We calculated the mean nearest-neighbour distance and bulk modulus of 11 crystals that contain mercury using PBEsol as implemented in the unnamed plane-wave code, and the results are collected in the following table.

| crystal | structure | mean nearest-neighbour distance (Å) | bulk modulus (GPa) |
|---|---|---|---|
| MgCdHgSe3 | P3m1 | 2.6079 | 49.93 |
| MgCd2HgSe4 | I-42m | 2.5978 | 50.39 |
| Cd2HgSe2S | P3m1 | 2.5840 | 54.45 |
| CdHgTeSe | R3m | 2.6825 | 45.40 |
| Ti4HgPbC2 | P-6m2 | 2.3341 | 140.36 |
| Zn2CdHgSe4 | Pm | 2.4905 | 56.47 |
| HgSe | wurtzite | 2.6539 | 51.10 |
| Ba2FeHgS4 | P4/mmm | 2.5146 | 37.52 |
| Cu2HgSiSeS3 | Cm | 2.2498 | 80.33 |
| Cd4Hg2Te3Se3 | P3m1 | 2.6940 | 45.46 |
| Cd5HgTe4Se2 | P3m1 | 2.7307 | 43.77 |

The mean nearest-neighbour distance is largest for Cd5HgTe4Se2 (2.7307 Å) and smallest for Cu2HgSiSeS3 (2.2498 Å). Across the table, the bulk modulus generally runs opposite to the mean nearest-neighbour distance: where the mean nearest-neighbour distance is larger, the bulk modulus is usually lower. Not all pairs follow the trend. For HgSe, the mean nearest-neighbour distance is larger than for Ba2FeHgS4 (2.6539 Å against 2.5146 Å), while the bulk modulus of HgSe (51.10 GPa) is higher than that of Ba2FeHgS4 (37.52 GPa).